The calculations used rev-vdW-DF2 as implemented in Quantum ESPRESSO. They were carried out for 14 crystals of space group P-6m2. The table gives the resulting volume per atom and density. Unlike the other columns, the mean atomic mass is fixed by the formula.

| crystal | mean atomic mass (u) | volume per atom (Å³) | density (g/cm³) |
|---|---|---|---|
| FeBN2 | 23.7 | 10.7 | 3.7 |
| AlN | 20.5 | 11.9 | 2.9 |
| GaB5P3N3 | 21.6 | 13.3 | 2.7 |
| NbW3S8 | 75.1 | 18.3 | 6.8 |
| NbReS4 | 67.9 | 18.4 | 6.1 |
| Ta3ReS8 | 82.1 | 19.0 | 7.2 |
| ScTaP2Cl2 | 59.8 | 19.2 | 5.2 |
| HfWS4 | 81.8 | 19.8 | 6.8 |
| WMoTe2S2 | 99.9 | 21.4 | 7.7 |
| MoAsI | 99.3 | 21.7 | 7.6 |
| AlSe | 53.0 | 25.2 | 3.5 |
| WMo3Te8 | 124.4 | 25.6 | 8.1 |
| InSe | 96.9 | 29.9 | 5.4 |
| ZnPbBiI | 152.1 | 34.9 | 7.2 |

- In most pairs of crystals, the one with the higher mean atomic mass also has the larger volume per atom.
- Ta3ReS8 does not fit this pattern when set beside AlSe. Its mean atomic mass is higher, 82.1 u against 53.0 u. Its volume per atom is smaller, 19.0 Å³ against 25.2 Å³.
- Sorted by volume per atom, the table starts with FeBN2 at 10.7 Å³. It ends with ZnPbBiI at 34.9 Å³.
- The mean volume per atom is 12.0 Å³ for the 3 crystals that contain nitrogen. For the rest it is 23.0 Å³.